Data memo: basal-plane product of resistivity and mean free path, Drude plasma energy, density of states near the Fermi level and lattice parameter a of crystals of space group I4/mmm that contain tungsten

Calculations with PBEsol in the unnamed code gave the basal-plane product of resistivity and mean free path, Drude plasma energy, density of states near the Fermi level and lattice parameter a shown below for 13 crystals of space group I4/mmm that contain tungsten.

```
crystal,basal-plane product of resistivity and mean free path (×10⁻¹⁶ Ω m²),Drude plasma energy (eV),DOS within 0.2 eV of the Fermi level (states/eV per atom),a (Å)
Pd2W,34.540,2.0,0.68,3.285
W2Ge3,12.090,4.8,0.51,3.235
NbW2,8.699,7.1,0.39,3.185
W2Si3,8.356,5.3,0.57,3.149
W2Mo,7.459,7.9,0.50,3.142
Nb2W3,7.397,7.3,0.51,3.185
W3Mo2,7.263,7.8,0.51,3.144
Ti2W3,6.027,5.3,1.16,3.149
Ta3W2,5.497,7.4,0.85,3.219
Nb2W,5.417,7.8,0.94,3.221
TiW2,5.389,6.4,0.94,3.140
Ta2W,5.231,7.3,0.91,3.223
V2W,4.535,7.3,1.14,3.025
```

As a rule, the basal-plane product of resistivity and mean free path is smaller for the crystals whose density of states near the Fermi level is higher. Pd2W departs from the tendency relative to W2Mo: a higher density of states near the Fermi level (0.68 states/eV per atom against 0.50 states/eV per atom) with a larger basal-plane product of resistivity and mean free path (34.540 ×10⁻¹⁶ Ω m² against 7.459 ×10⁻¹⁶ Ω m²). Of all entries, Pd2W has the largest basal-plane product of resistivity and mean free path (34.540 ×10⁻¹⁶ Ω m²). The smallest belongs to V2W (4.535 ×10⁻¹⁶ Ω m²).